# Bulk modulus, basal-plane lattice thermal conductivity at 300 K and elastic constant C11 of crystals that contain zinc: calculated values

For 11 crystals that contain zinc, the bulk modulus, basal-plane lattice thermal conductivity at 300 K and elastic constant C11 were calculated with PBEsol, using the unnamed plane-wave code. The results are collected in the following table.

\begin{tabular}{lrrr}
\hline
crystal & bulk modulus (GPa) & basal-plane lattice thermal conductivity at 300 K (W/(m K)) & C11 (GPa) \\
\hline
Zn3CdO4 (P-4m2) & 134 & 18.05 & 192 \\
Zn3Hg3Se2S4 (P3m1) & 63 & 2.14 & 88 \\
MgZn4Te5 (I-4m2) & 47 & 12.91 & 80 \\
Zn2Cd2TeS3 (P3m1) & 58 & 2.49 & 81 \\
Zn2SiGeSb4 (I-4) & 55 & 14.52 & 83 \\
Mg2Zn2CdSe5 (I-4m2) & 55 & 7.74 & 87 \\
Mg2Zn2TeS3 (P3m1) & 57 & 5.91 & 84 \\
Zn2Cd2Te3Se (P3m1) & 46 & 2.48 & 66 \\
Zn3CdTe2Se2 (P3m1) & 52 & 4.69 & 78 \\
ZnCdO2 (P3m1) & 117 & 6.94 & 144 \\
Zn3Be2SeS4 (I-4m2) & 82 & 27.84 & 146 \\
\hline
\end{tabular}

In most cases, a crystal with a higher elastic constant C11 than another also had a higher bulk modulus. One exception was Mg2Zn2CdSe5: its elastic constant C11 was higher than that of Zn2Cd2TeS3 (87 GPa against 81 GPa), yet its bulk modulus, 55 GPa, was lower than the 58 GPa of Zn2Cd2TeS3.